This table covers 10 films that contain titanium. It gives their electron affinity, minimum direct gap, surface energy and mean nearest-neighbour distance, calculated with PBE. The program was Quantum ESPRESSO.

| crystal | crystal structure | film | electron affinity (eV) | minimum direct gap (eV) | surface energy (J/m²) | mean nearest-neighbour distance (Å) |
|---|---|---|---|---|---|---|
| TiSiO4(100) | Pmn2_1 | 4.2 Å | 6.088 | 0.58 | 1.714 | 1.71 |
| TiWO5(100) | Pmn2_1 | 9.5 Å | 5.364 | 1.60 | 0.683 | 1.79 |
| TiGeO4(100) | P-42_1m | 4.6 Å | 5.191 | 2.94 | 0.587 | 1.82 |
| TiSnO4(100) | I-4m2 | 7.8 Å | 4.466 | 3.00 | 0.603 | 1.93 |
| TiO2(001) | P4_2/mnm | 4.4 Å | 4.059 | 1.45 | 1.882 | 1.88 |
| CaTi2O5(010) | Pmmn | 17.6 Å | 3.875 | 3.19 | 0.633 | 1.88 |
| HfTiO4(100) | Pmn2_1 | 7.8 Å | 3.465 | 3.93 | 0.461 | 1.85 |
| MgTiN2(001) | Pnma | 3.6 Å | 2.695 | 2.21 | 1.302 | 1.90 |
| SrTiO3(100) | I4/mcm | 5.6 Å | 2.379 | 3.10 | 0.787 | 1.97 |
| Sc2TiSiO7(010) | Cm | 4.4 Å | 2.163 | 3.18 | 1.291 | 1.78 |

There is a negative tendency. Where the minimum direct gap is larger, the surface energy is mostly lower. An exception: Sc2TiSiO7(010) has a larger minimum direct gap than TiGeO4(100) (3.18 eV against 2.94 eV). Its surface energy is higher all the same (1.291 J/m² against 0.587 J/m²). Compare CaTi2O5(010) and Sc2TiSiO7(010). Minimum direct gap: 3.19 eV and 3.18 eV. Surface energy: 0.633 J/m² and 1.291 J/m². Similar minimum direct gap, different surface energy.